Below are density of states near the Fermi level and maximum atomic spin moment of 13 crystals of two elements. All values come from PBE calculations run in Quantum ESPRESSO 7.5.

| crystal | structure | DOS within 0.2 eV of the Fermi level (states/eV per atom) | max. spin moment of an atom (μB) |
|---|---|---|---|
| CrAu4 | I4/m | 0.5 | 3.574 |
| FeO | rock salt | 0.7 | 3.461 |
| FeNi3 | I4/mmm | 1.0 | 2.866 |
| Fe4Ni | Fmmm | 1.0 | 2.592 |
| Fe3Si | Fm-3m | 0.7 | 2.582 |
| Fe5Mo3 | Im-3m | 1.1 | 2.477 |
| Co4Pd | Cmcm | 0.9 | 1.883 |
| CoCu | Cmmm | 1.0 | 1.740 |
| CoMo | CsCl type | 1.4 | 1.648 |
| Ni3Pd2 | C2/m | 1.6 | 0.831 |
| Ni7Pd | Pmmm | 1.7 | 0.739 |
| Ni3Pd | Cmmm | 1.5 | 0.730 |
| Ni5Au3 | I4/mmm | 1.5 | 0.633 |

The density of states near the Fermi level ranges from 0.5 states/eV per atom for CrAu4 to 1.7 states/eV per atom for Ni7Pd. Where the density of states near the Fermi level is higher, the maximum atomic spin moment is smaller in most cases.

The comparison between FeNi3 and Fe3Si breaks the pattern. The density of states near the Fermi level is 1.0 states/eV per atom for FeNi3 and 0.7 states/eV per atom for Fe3Si, but the maximum atomic spin moment of FeNi3, 2.866 μB, is larger than the 2.582 μB found for Fe3Si. Fe4Ni against Co4Pd breaks the tendency too. The density of states near the Fermi level of Fe4Ni is higher (1.0 states/eV per atom vs. 0.9 states/eV per atom), but its maximum atomic spin moment, 2.592 μB, is larger than the 1.883 μB of Co4Pd. Crystals that contain nickel, 6 in all, show a mean density of states near the Fermi level of 1.4 states/eV per atom. For the others the mean is 0.9 states/eV per atom.